Values: maximum zone-centre phonon frequency without LO shift, transverse speed of sound and c-axis thermal expansion coefficient at 300 K of 9 crystals of two elements, obtained from PET-OMAD-S calculations run in UPET 0.3.1.

```
crystal          max. phonon at Γ, no LO shift (cm⁻¹)  transverse speed of sound (km/s)  c-axis thermal expansion coefficient at 300 K (×10⁻⁶/K)
Si3Ge (P-3m1)                                   485.5                               3.9                                                    -3.61
CrSi2 (P6_422)                                  467.8                               5.2                                                     5.49
SnC (wurtzite)                                  631.5                               3.4                                                     6.25
TaPd (P4/mmm)                                   173.9                               2.5                                                     7.50
PtS (P4_2/mmc)                                  461.4                               1.7                                                     9.24
CuW (P4/nmm)                                    224.1                               2.2                                                    13.08
TaNi3 (I4/mmm)                                  244.3                               2.9                                                    16.67
K3Bi (P6_3/mmc)                                 123.0                               1.4                                                    22.55
BeF2 (P3_121)                                   858.3                               3.1                                                    28.58
```

The transverse speed of sound is highest for CrSi2, at 5.2 km/s, and lowest for K3Bi, at 1.4 km/s. Broadly, maximum zone-centre phonon frequency without LO shift and transverse speed of sound rise together, so a higher maximum zone-centre phonon frequency without LO shift usually means a higher transverse speed of sound. BeF2 goes against this: its maximum zone-centre phonon frequency without LO shift is higher than that of CrSi2 (858.3 cm⁻¹ against 467.8 cm⁻¹), yet its transverse speed of sound is lower (3.1 km/s against 5.2 km/s). CrSi2 and PtS have nearly the same maximum zone-centre phonon frequency without LO shift (467.8 cm⁻¹, 461.4 cm⁻¹) but clearly different transverse speeds of sound (5.2 km/s, 1.7 km/s).